# Calculated shear modulus and bulk modulus for crystals that contain tin

Using the unnamed code with PBE, we computed the shear modulus and bulk modulus of 16 crystals that contain tin. The table gives the values.

| crystal | shear modulus (GPa) | bulk modulus (GPa) |
|---|---|---|
| GeSnC14 (P-42m) | 248.6 | 290.8 |
| GeSnO4 (Cmmm) | 99.1 | 188.7 |
| TiSnO4 (I-4m2) | 45.6 | 164.6 |
| Sn3PbO8 (Cmmm) | 71.7 | 153.6 |
| SiGe2Sn3C6 (Cm) | 107.8 | 146.2 |
| Mg2SnO4 (Imma) | 67.5 | 130.2 |
| Ti3Sn3N8 (P-6) | 31.3 | 123.0 |
| SnC (R-3m) | 39.3 | 92.5 |
| SiGe2Sn (Cm) | 39.6 | 56.7 |
| Si3Sn5 (P-43m) | 31.0 | 48.8 |
| Mg4SiSn3As8 (P3m1) | 17.2 | 44.4 |
| SiSn3 (P-4m2) | 25.7 | 43.6 |
| TiSn3S8 (R-3m) | 23.2 | 37.9 |
| Ge3Sn3As8 (R3) | 14.8 | 35.5 |
| Sn4Se7S (R3m) | 19.6 | 31.4 |
| Li7Sn2 (Cmmm) | 24.3 | 27.6 |

At the top of the range for bulk modulus was GeSnC14 with 290.8 GPa. At the bottom was Li7Sn2 with 27.6 GPa. In most cases, the crystals with the higher bulk modulus also showed the higher shear modulus. An exception to this was found in Mg4SiSn3As8 compared with Li7Sn2: 44.4 GPa against 27.6 GPa for the bulk modulus, which is higher for Mg4SiSn3As8, but 17.2 GPa against 24.3 GPa for the shear modulus, which is lower for Mg4SiSn3As8. The 3 crystals that contain carbon had a mean bulk modulus of 176.5 GPa, the others one of 83.5 GPa.